Here are 7 films with (100) faces that contain oxygen, each with its electron affinity, mean nearest-neighbour distance and band gap. The numbers come from calculations with PBEsol, run in the unnamed plane-wave code.

| crystal | crystal structure | film | electron affinity (eV) | mean nearest-neighbour distance (Å) | band gap (eV) |
|---|---|---|---|---|---|
| PbO2(100) | Pbcn | 7.6 Å | 7.28 | 2.113 | 0.49 |
| MgBi2O6(100) | P4_2/mnm | 9.7 Å | 7.19 | 2.057 | 0.59 |
| MgZn3O4(100) | – | 11 Å, Mg at the surface | 3.89 | 1.903 | 1.36 |
| Zr5Ti5Se2O18(100) | – | 10 Å, Se at the surface | 4.80 | 1.965 | 2.12 |
| ZrTiO4(100) | Pmma | 5.8 Å | 4.24 | 1.914 | 2.21 |
| YTaO4(100) | P2_1 | 15.3 Å | 3.91 | 2.008 | 2.91 |
| ZrO2(100) | – | 8 Å, O at the surface | 3.74 | 2.018 | 3.59 |

Of all the crystals here, PbO2(100) has the largest electron affinity, at 7.28 eV. ZrO2(100) has the smallest, at 3.74 eV. Crystals with a larger band gap tend to have a smaller electron affinity. The tendency does not hold for ZrTiO4(100) and MgZn3O4(100). Of the two, ZrTiO4(100) has the larger band gap, at 2.21 eV compared with 1.36 eV. But its electron affinity of 4.24 eV is larger than the 3.89 eV of MgZn3O4(100). Split the table in two. The 3 crystals that contain zirconium average 4.26 eV in electron affinity, and the remaining ones average 5.57 eV.